**Calculated electron affinity, surface energy, ionisation energy and minimum direct gap of films that contain carbon**

The table below lists the electron affinity, surface energy, ionisation energy and minimum direct gap of 13 films that contain carbon, calculated with r2SCAN in the unnamed plane-wave code.

```
crystal          crystal structure    film  electron affinity (eV)  surface energy (J/m²)  ionisation energy (eV)  minimum direct gap (eV)
WMoSi2C4(11-20)               P3m1   7.7 Å                     4.7                    2.1                    4.83                    0.192
GeSn5C4(11-20)                 R3m   3.7 Å                     4.2                    0.9                    5.04                    0.911
GeSn3C2(11-20)                P3m1   7.6 Å                     4.2                    0.9                    4.59                    0.461
CaC2(001)                   I4/mmm   6.3 Å                     3.6                    0.7                    6.15                    2.733
Si2GeSnC2(100)               I-4m2   3.5 Å                     3.6                    0.9                    4.08                    0.481
Al2CS(11-20)                   R3m   6.9 Å                     3.5                    1.3                    4.91                    1.515
HC2N3(110)                  Cmc2_1  11.6 Å                     3.4                    0.3                    6.82                    3.704
K4HfCS6(010)                  Imm2  17.0 Å                     2.8                    0.3                    4.77                    2.013
HfSiC2(11-20)                  R3m   9.8 Å                     2.8                    1.5                    3.79                    1.176
Mg2C(111)             antifluorite  18.8 Å                     1.9                    1.0                    3.02                    1.141
KSrCO3F(11-20)               P-6m2   5.2 Å                     1.3                    0.5                    5.50                    4.237
Na5LiC6(010)                  Imm2  12.1 Å                     1.1                    0.5                    4.89                    3.760
CsCN(010)                     Amm2  11.5 Å                     1.1                    0.2                    6.01                    5.292
```

There is a tendency for the electron affinity to be smaller where the minimum direct gap is larger. One case against the tendency: CaC2(001), with a larger minimum direct gap than Mg2C(111) (2.733 eV against 1.141 eV), has an electron affinity of 3.6 eV, which is larger than the 1.9 eV of Mg2C(111).

Taking only the 3 crystals that contain germanium, the mean electron affinity comes to 4.0 eV. The remaining crystals give 2.6 eV. A close match in minimum direct gap does not mean a close match in electron affinity: HC2N3(110) and Na5LiC6(010) have 3.704 eV and 3.760 eV, but 3.4 eV and 1.1 eV.